Computed minimum direct gaps of selected crystals that contain oxygen

For 11 crystals that contain oxygen, the minimum direct gaps were calculated with GPAW at the PBE level and are given in the table. Structural relaxation had been carried out beforehand with LDA. The column of mean atomic mass is derived from the formula of each crystal rather than calculated.

| crystal | structure | minimum direct gap (eV) | mean atomic mass (u) |
|---|---|---|---|
| MgO | zinc blende | 3.824 | 20.2 |
| Ba2ZrTiO6 | Fm-3m | 2.472 | 51.0 |
| SnO2 | rutile | 1.341 | 50.2 |
| Li2NbBiO6 | R-3 | 1.972 | 41.2 |
| TiSnO4 | I-4m2 | 2.690 | 38.4 |
| MgSiO3 | R-3 | 6.643 | 20.1 |
| CaCdSn2O4 | Pm | 1.432 | 56.7 |
| ZrHf2Pb3O9 | P4/mmm | 2.442 | 80.9 |
| SiGe2SnO8 | C2/m | 2.018 | 35.0 |
| SrSc2TiO6 | R3 | 3.582 | 32.1 |
| TiO2 | P3_121 | 3.647 | 26.6 |

The minimum direct gap ranges from 1.341 eV for SnO2 to 6.643 eV for MgSiO3. Crystals with a larger minimum direct gap mostly have a lower mean atomic mass.

This does not hold for ZrHf2Pb3O9 and SnO2: ZrHf2Pb3O9 has the larger minimum direct gap of the two, 2.442 eV compared with 1.341 eV, while its mean atomic mass of 80.9 u is higher than the 50.2 u of SnO2. Separating the 4 crystals that contain tin from the others gives mean minimum direct gaps of 1.870 eV and 3.512 eV, respectively.